For 12 crystals of four elements, this entry gives band gap and effective electron mass as obtained from rev-vdW-DF2 calculations in Quantum ESPRESSO. Only the formula is needed for the mean atomic mass, which is therefore not a result of the calculations.

| crystal | structure | band gap (eV) | electron mass (mₑ) | mean atomic mass (u) |
|---|---|---|---|---|
| ScTaPb2O6 | Pmm2 | 2.547 | 0.329 | 74 |
| MgTi2GeO6 | R3 | 1.710 | 2.480 | 29 |
| MoSiBr4N2 | Amm2 | 1.542 | 1.086 | 59 |
| NbSn2SbO6 | Amm2 | 1.253 | 0.406 | 55 |
| Ga2B2AsN3 | Pmm2 | 1.203 | 0.549 | 35 |
| Mg2ZnGe3O6 | Pm | 1.201 | 0.588 | 36 |
| SnPbSeS | P3m1 | 0.711 | 0.366 | 109 |
| NbReW2S8 | Pmm2 | 0.659 | 0.664 | 75 |
| BiSbTe2S | Cm | 0.552 | 0.192 | 124 |
| Ge2Bi3SbTe8 | Pm | 0.454 | 0.102 | 137 |
| GeBiSbTe4 | P2/m | 0.378 | 0.120 | 131 |
| Ge2Sb2Te4S | R3m | 0.340 | 0.211 | 103 |

The effective electron mass and the mean atomic mass mostly move in opposite directions in this table. Compared with Ga2B2AsN3, MoSiBr4N2 has a larger effective electron mass, 1.086 mₑ against 0.549 mₑ. Even so, its mean atomic mass of 59 u is higher than that of Ga2B2AsN3, 35 u. In this set the effective electron mass is largest for MgTi2GeO6 (2.480 mₑ) and smallest for Ge2Bi3SbTe8 (0.102 mₑ).